Calculated maximum atomic spin moment and Fermi velocity of crystals that contain cobalt

Here are the maximum atomic spin moment and Fermi velocity of 13 crystals that contain cobalt, as obtained from PBEsol calculations with Quantum ESPRESSO. Before these calculations, the structures had been relaxed with PBE. Unlike the other columns, the mean atomic mass comes from the formula, not from the calculations.

| crystal | max. spin moment of an atom (μB) | mean atomic mass (u) | mean Fermi velocity (×10⁵ m/s) |
|---|---|---|---|
| CoNiPd (P-6m2) | 2.0 | 74.68 | 2.17 |
| CoPt (CsCl type) | 2.0 | 127.01 | 2.35 |
| Co3Ru (C2/m) | 1.6 | 69.47 | 2.48 |
| Co2NiIr (P4/mmm) | 1.7 | 92.19 | 2.59 |
| Co2NiIr (R-3m) | 1.9 | 92.19 | 2.78 |
| CoRh (CsCl type) | 2.2 | 80.92 | 2.91 |
| FeCo3 (C2/m) | 2.6 | 58.16 | 3.08 |
| FeCo2 (P-3m1) | 2.5 | 57.90 | 3.11 |
| CoCu (P4/nmm) | 1.7 | 61.24 | 3.47 |
| CoAg (R-3m) | 1.9 | 83.40 | 3.47 |
| CoCu2 (I4/mmm) | 1.7 | 62.01 | 3.54 |
| CoRh (WC type) | 2.0 | 80.92 | 3.64 |
| CoAg (P-3m1) | 1.8 | 83.40 | 4.89 |

FeCo3 has the largest maximum atomic spin moment in the table at 2.6 μB, and Co3Ru the smallest maximum atomic spin moment at 1.6 μB. I could not find a consistent link between the maximum atomic spin moment and the mean atomic mass in these data.